# Data on crystals of space group R3m that contain nitrogen: band gaps

The following data cover 12 crystals of space group R3m that contain nitrogen. Their band gaps were calculated with LDA (VWN), using FLEUR. All crystal structures were relaxed beforehand with PBEsol. Mean atomic masses are taken from the formulae and do not come from the calculations.

```
crystal    band gap (eV)  mean atomic mass (u)
Si2GeN4            2.449                    26
GaBN2              2.803                    27
ScAl2InN4          1.470                    34
InBN2              0.884                    38
HfSi2N4            2.314                    42
TiNbCN             0.000                    42
ScGa2InN4          1.065                    44
Y2ScInN4           0.758                    49
Zr2Hf2C3N          0.000                    74
TaNbCN             0.000                    75
In2BrN             0.549                    81
HfTaCN             0.000                    96
```

Averaged over the 4 crystals that contain carbon, the band gap is 0.000 eV. For the others the mean is 1.536 eV. On the whole, a higher mean atomic mass goes with a smaller band gap. Y2ScInN4 is an exception: its mean atomic mass is higher than that of TiNbCN (49 u against 42 u), yet its band gap is larger (0.758 eV against 0.000 eV).